# Calculated values of volume per atom, formation energy and maximum atomic spin moment across crystals of space group Cmc2_1 that contain fluorine

Below we give the volume per atom, formation energy and maximum atomic spin moment for 7 crystals of space group Cmc2_1 that contain fluorine, as calculated with PBE+U in VASP 6.6.1.

| crystal | volume per atom (Å³) | formation energy (eV/atom) | max. spin moment of an atom (μB) |
|---|---|---|---|
| BaMnF4 | 16.6 | −3.591 | 4.7 |
| BaFeF4 | 16.0 | −3.407 | 3.8 |
| LiFeF3 | 11.6 | −2.829 | 3.8 |
| VFeO3F | 11.2 | −2.257 | 4.3 |
| Co3HgOF6 | 12.4 | −1.883 | 2.8 |
| CrAg2OF4 | 15.2 | −1.842 | 2.6 |
| Ni3HgOF6 | 12.0 | −1.748 | 1.8 |

- The maximum atomic spin moment and the formation energy run in opposite directions: where the maximum atomic spin moment is larger, the formation energy is usually lower.
- Compared with BaFeF4, VFeO3F has a larger maximum atomic spin moment (4.3 μB against 3.8 μB), yet a higher formation energy (−2.257 eV/atom against −3.407 eV/atom), contrary to the trend.
- The 4 crystals that contain oxygen have a mean formation energy of −1.933 eV/atom, and the remaining ones a mean formation energy of −3.276 eV/atom.
- The formation energy ranges from −3.591 eV/atom for BaMnF4 to −1.748 eV/atom for Ni3HgOF6.